### Minimum optical phonon frequency, maximum zone-centre phonon frequency without LO shift and shear modulus of crystals of two elements

For 11 crystals of two elements, the minimum optical phonon frequency, maximum zone-centre phonon frequency without LO shift and shear modulus given below were obtained from PET-OMAD-S calculations performed in UPET 0.3.1.

| crystal | min. optical phonon at Γ (cm⁻¹) | max. phonon at Γ, no LO shift (cm⁻¹) | shear modulus (GPa) |
|---|---|---|---|
| WO3 (ReO3 type) | −192.91 | 582 | 125.01 |
| Ni3Ge (Cu3Au type) | 172.97 | 293 | 93.25 |
| GeO2 (I4_1/amd) | 191.29 | 790 | 88.41 |
| ScNi2 (cubic Laves) | 110.30 | 338 | 69.98 |
| CdPt2 (cubic Laves) | −56.53 | 264 | 47.05 |
| Nb2Mo (Fmmm) | 122.63 | 198 | 44.16 |
| Pd2Si (antifluorite) | 195.71 | 320 | 34.82 |
| Ge5As3 (Pm-3m) | 13.18 | 163 | 27.94 |
| Cd7Pd (Pmm2) | 34.73 | 168 | 24.44 |
| GaSb (R-3m) | 31.21 | 238 | 23.37 |
| NaHg2 (P6/mmm) | 34.65 | 128 | 11.89 |

A higher maximum zone-centre phonon frequency without LO shift generally goes with a higher shear modulus in this set. ScNi2 and Ni3Ge depart from this tendency. ScNi2 has the higher maximum zone-centre phonon frequency without LO shift (338 cm⁻¹ against 293 cm⁻¹), yet its shear modulus (69.98 GPa) is lower than that of Ni3Ge (93.25 GPa). Likewise, Pd2Si has a higher maximum zone-centre phonon frequency without LO shift than CdPt2 (320 cm⁻¹ and 264 cm⁻¹, respectively), while the shear modulus of Pd2Si (34.82 GPa) is lower than that of CdPt2 (47.05 GPa). The maximum zone-centre phonon frequency without LO shift ranges from 128 cm⁻¹ for NaHg2 to 790 cm⁻¹ for GeO2. Imaginary phonon frequencies are listed in the table as negative values. Each such entry indicates that the structure is not stable in this form.